Crystals of space group Pmmm: calculated Young's modulus, density, minimum optical phonon frequency and maximum zone-centre phonon frequency without LO shift

We computed the Young's modulus, density, minimum optical phonon frequency and maximum zone-centre phonon frequency without LO shift of 9 crystals of space group Pmmm with PET-OMat-S in UPET 0.3.1. The values are listed below.

```
crystal      Young's modulus (GPa)  density (g/cm³)  min. optical phonon at Γ (cm⁻¹)  max. phonon at Γ, no LO shift (cm⁻¹)
Ge2Sn2TeSe3                  65.10             5.82                             -123                                139.18
GaCu2Ag3Pd2                  96.78             9.94                               71                                197.14
Ta2Co3Ru3                   284.88            12.97                              101                                218.01
Mn2Ni5Pd                    216.41             8.88                              130                                273.75
Ni3Pt3Si2                   222.44            13.15                               36                                324.68
Al8Ni6CuPt                  166.00             6.85                               74                                367.48
TiTa7C8                     450.02            13.17                               78                                646.20
Cr3FeC4                     419.85             6.43                              109                                687.99
ScCoH2                       64.70             4.69                              -44                               1509.19
```

Looking down the table, one sees that the density mostly follows the Young's modulus: crystals with a higher Young's modulus usually have a higher density. Cr3FeC4 is an exception to this trend: its Young's modulus is higher than that of GaCu2Ag3Pd2 (419.85 GPa against 96.78 GPa), yet its density is lower (6.43 g/cm³ against 9.94 g/cm³). The highest Young's modulus in the table belongs to TiTa7C8, with 450.02 GPa, and the lowest Young's modulus to ScCoH2, with 64.70 GPa.

Readers new to phonon tables should keep in mind that a negative entry does not describe a real vibration. It stands for an imaginary frequency, and its presence shows that the structure is not stable in the form given.